Table contents: lattice parameter a and density of 16 crystals with the fcc structure, from BLYP calculations performed with VASP.

| crystal | a (Å) | density (g/cm³) |
|---|---|---|
| Ni | 3.57 | 8.53 |
| Ru | 3.87 | 11.54 |
| Re | 3.97 | 19.73 |
| Pd | 4.03 | 10.79 |
| Mo | 4.06 | 9.52 |
| W | 4.09 | 17.83 |
| Ti | 4.14 | 4.48 |
| Ta | 4.27 | 15.42 |
| Ge | 4.44 | 5.52 |
| Se | 4.51 | 5.71 |
| Mg | 4.55 | 1.71 |
| Zr | 4.58 | 6.30 |
| Bi | 5.18 | 10.01 |
| Ba | 6.47 | 3.36 |
| K | 6.73 | 0.85 |
| Cs | 7.92 | 1.78 |

The data show a general trend of density falling with increasing lattice parameter a. For Bi and Ti the trend does not hold: Bi has the larger lattice parameter a (5.18 Å, 4.14 Å for Ti), and its density of 10.01 g/cm³ is higher than the 4.48 g/cm³ of Ti.